**Crystals of space group P6_3/mmc that contain carbon, mean nearest-neighbour distance, formation energy, minimum direct gap and density**

Below are mean nearest-neighbour distance, formation energy, minimum direct gap and density for 8 crystals of space group P6_3/mmc that contain carbon. The values were computed with PBEsol, using VASP.

| crystal | mean nearest-neighbour distance (Å) | formation energy (eV/atom) | minimum direct gap (eV) | density (g/cm³) |
|---|---|---|---|---|
| LiInC | 2.3823 | 0.6722 | 0.29 | 5.039 |
| LiGaC | 2.1929 | 0.2303 | 1.71 | 4.059 |
| LiBC | 1.8381 | -0.3990 | 1.34 | 2.187 |
| ScIn3C3 | 2.2658 | 0.5282 | 0.42 | 6.649 |
| LuIn3C3 | 2.2898 | 0.4935 | 0.29 | 8.403 |
| LiAlC | 2.1788 | 0.0749 | 2.13 | 2.182 |
| BaCO3 | 1.5880 | -2.2577 | 4.19 | 4.704 |
| YIn3C3 | 2.3046 | 0.4667 | 0.41 | 6.962 |

Of the crystals listed, 4 contain indium. Their mean minimum direct gap is 0.35 eV, against 2.34 eV for the others. In most cases, the larger the minimum direct gap, the smaller the mean nearest-neighbour distance. LiGaC and LiBC depart from this. The minimum direct gap of LiGaC is larger (1.71 eV against 1.34 eV), but its mean nearest-neighbour distance is larger (2.1929 Å against 1.8381 Å).